The following table gives calculated density of states near the Fermi level, outward shift of the neighbours and defect formation energy for 11 point defects in crystals that contain carbon. The calculations used PBEsol and were carried out with Quantum ESPRESSO 7.5.

```
crystal    crystal structure                                                                defect  DOS within 0.4 eV of the Fermi level (states/eV per atom)  mean outward shift of neighbours (Å)  defect formation energy (eV)
Zr2CN                 P4/mmm                                           N vacancy, cell of 31 atoms                                                       0.25                                 0.092                           3.7
WMo2C3                 P-6m2                                           W vacancy, cell of 23 atoms                                                       0.30                                 0.085                           6.3
TaC                   P6_3mc                            Ta vacancy (site 1 of 2), cell of 31 atoms                                                       0.38                                 0.065                           4.4
ScNbC2                  R-3m  Sc vacancy, +1% biaxial strain in the (0001) plane, cell of 27 atoms                                                       0.32                                 0.063                           8.2
Zr3TiC4                Pm-3m                            C vacancy (next to 6 Zr), cell of 31 atoms                                                       0.21                                 0.058                           1.2
Ti2TaNbC4                R3m                     Nb-on-Ti antisite (site 2 of 2), cell of 32 atoms                                                       0.30                                 0.021                           0.6
ZrNbCN                   R3m                                     N-on-C antisite, cell of 28 atoms                                                       0.33                                 0.017                          −1.6
Ti4C3N                 Pm-3m                                     C-on-N antisite, cell of 32 atoms                                                       0.23                                 0.001                           2.2
Zr2AlC              P6_3/mmc                                          Al vacancy, cell of 31 atoms                                                       0.47                                −0.005                           2.6
TaNbC2                P4/mmm                                   Ta-on-Nb antisite, cell of 32 atoms                                                       0.33                                −0.013                          −0.1
Si4GeC3                P-43m                                    C-on-Ge antisite, cell of 32 atoms                                                       0.07                                −0.278                          −3.0
```

A higher defect formation energy goes, for most of the crystals, with a larger outward shift of the neighbours. The Sc vacancy in ScNbC2 and the N vacancy in Zr2CN run against the tendency: with a defect formation energy of 8.2 eV against 3.7 eV, the Sc vacancy in ScNbC2 has the higher defect formation energy, whereas its outward shift of the neighbours, 0.063 Å against 0.092 Å, is smaller. A second departure from the tendency appears in the comparison of the Al vacancy in Zr2AlC with the Nb-on-Ti antisite in Ti2TaNbC4. Here the Al vacancy in Zr2AlC has the higher defect formation energy (2.6 eV versus 0.6 eV), whereas its outward shift of the neighbours, −0.005 Å, is smaller than the 0.021 Å computed for the Nb-on-Ti antisite in Ti2TaNbC4. The outward shift of the neighbours ranges from −0.278 Å for the C-on-Ge antisite in Si4GeC3 to 0.092 Å for the N vacancy in Zr2CN.

Defect energies are given for neutral defects, with atoms exchanged with the pure elements.